### Calculated ionisation energy, band gap and electron affinity for films that contain gallium

This covers 7 films that contain gallium. The ionisation energy, band gap and electron affinity in the table were all obtained from PBEsol calculations in GPAW. The crystal structures were relaxed beforehand with a different method, LDA.

```json
[
  {"crystal": "GaCu2BSe4(100)", "crystal structure": "I-4", "film": "13.3 Å", "ionisation energy (eV)": 4.96, "band gap (eV)": 0.3, "electron affinity (eV)": 4.683},
  {"crystal": "GaTlSe2(100)", "crystal structure": "I4/mcm", "film": "15.6 Å", "ionisation energy (eV)": 5.30, "band gap (eV)": 0.4, "electron affinity (eV)": 4.880},
  {"crystal": "Ga3AlAs4(010)", "crystal structure": "Cm", "film": "6.0 Å", "ionisation energy (eV)": 5.31, "band gap (eV)": 0.9, "electron affinity (eV)": 4.454},
  {"crystal": "GaAlP2(11-20)", "crystal structure": "P3m1", "film": "5.7 Å", "ionisation energy (eV)": 5.74, "band gap (eV)": 1.1, "electron affinity (eV)": 4.625},
  {"crystal": "GaInSb2(11-20)", "crystal structure": "R3m", "film": "4.4 Å", "ionisation energy (eV)": 4.71, "band gap (eV)": 1.1, "electron affinity (eV)": 3.590},
  {"crystal": "Al2GaP3(11-20)", "crystal structure": "P3m1", "film": "7.7 Å", "ionisation energy (eV)": 5.57, "band gap (eV)": 1.3, "electron affinity (eV)": 4.300},
  {"crystal": "Ga2SbP(11-20)", "crystal structure": "R3m", "film": "4.0 Å", "ionisation energy (eV)": 5.10, "band gap (eV)": 1.6, "electron affinity (eV)": 3.537}
]
```

Broadly, the crystals with a larger electron affinity are the ones with a smaller band gap, though there are exceptions. A case that breaks the pattern is GaTlSe2(100). Its electron affinity is larger than that of GaCu2BSe4(100) (4.880 eV vs. 4.683 eV), and still its band gap is larger, 0.4 eV against 0.3 eV for GaCu2BSe4(100). The largest band gap here belongs to Ga2SbP(11-20), at 1.6 eV. The smallest band gap belongs to GaCu2BSe4(100), at 0.3 eV. Split the table by whether the crystals contain phosphorus: the 3 that do average 1.3 eV in band gap, the others 0.7 eV.